This table contains the defect formation energy and maximum shift of a host atom of 14 zinc interstitials. All values were obtained from calculations with PET-OMat-S in UPET.

| crystal | crystal structure | defect | defect formation energy (eV) | max. shift of a host atom (Å) |
|---|---|---|---|---|
| Zn5Be2Se3S4 | R3m | Zn interstitial, cell of 57 atoms | 3.11 | 0.180 |
| SrZn2P2 | P-3m1 | Zn interstitial, cell of 31 atoms | 2.06 | 0.127 |
| ZnSnAs2 | P3m1 | Zn interstitial, cell of 37 atoms | 0.72 | 0.113 |
| Zn2SeS | P3m1 | Zn interstitial, cell of 37 atoms | 2.56 | 0.129 |
| ZnO | wurtzite | Zn interstitial, cell of 37 atoms | 3.68 | 0.231 |
| MgZnCd2O4 | P3m1 | Zn interstitial, cell of 33 atoms | 0.96 | 1.395 |
| KZnP | P6_3/mmc | Zn interstitial, −1% biaxial strain in the (0001) plane, cell of 25 atoms | 2.26 | 0.531 |
| ScZnInO4 | R3m | Zn interstitial, cell of 29 atoms | 3.04 | 1.244 |
| In2CdO4 | spinel | Zn interstitial, cell of 29 atoms | 2.37 | 1.529 |
| MgZn5O6 | Cm | Zn interstitial, cell of 25 atoms | 3.76 | 0.566 |
| MgZn3Cd2O6 | P3m1 | Zn interstitial, cell of 37 atoms | 1.70 | 0.263 |
| MgZn3O4 | R3m | Zn interstitial, cell of 33 atoms | 3.96 | 0.209 |
| MgZnCd2S2O2 | Amm2 | Zn interstitial, cell of 33 atoms | 1.82 | 1.643 |
| ZnSe | zinc blende | Zn interstitial, cell of 33 atoms | 4.04 | 0.100 |

The maximum shift of a host atom does not appear to follow the defect formation energy in any consistent way across this set of crystals. Each defect is taken to be neutral, and its energy is calculated for the exchange of atoms with the pure elements.